Results for crystals of space group Pm: net spin moments per atom

Calculations with PBE in CP2K 2026.2 gave the net spin moments per atom of 11 crystals of space group Pm, which are listed in the table. Unlike the other columns, the mean atomic mass came from the formula rather than from the calculations. Not all of these crystals are necessarily obtainable in practice, and some are purely hypothetical. Calculations of this kind did not settle that question.

```
crystal       mean atomic mass (u)  net moment per atom (μB)
HfV3Si3Ge                     61.0                     0.165
Hf4V2C3N3                     74.5                     0.000
TaVS5                         56.0                     0.039
Mn2ZnCdSe4                    75.4                     0.000
CoNiRu2Si4                    54.0                     0.041
NaLiMn2S4                     33.5                     1.000
Hf2Ta3MnSb2                  149.8                     0.144
NiPt2RuSi4                    82.8                     0.000
Mn2Cd4Te3Se3                  98.3                     0.833
CoRu3Si4                      59.3                     0.082
TiAl3N4                       23.1                     0.125
```

Averaged over the 4 crystals that contain manganese, the net spin moment per atom was 0.494 μB, against 0.065 μB for the rest. In this set, the mean atomic mass did not follow the net spin moment per atom in any clear way.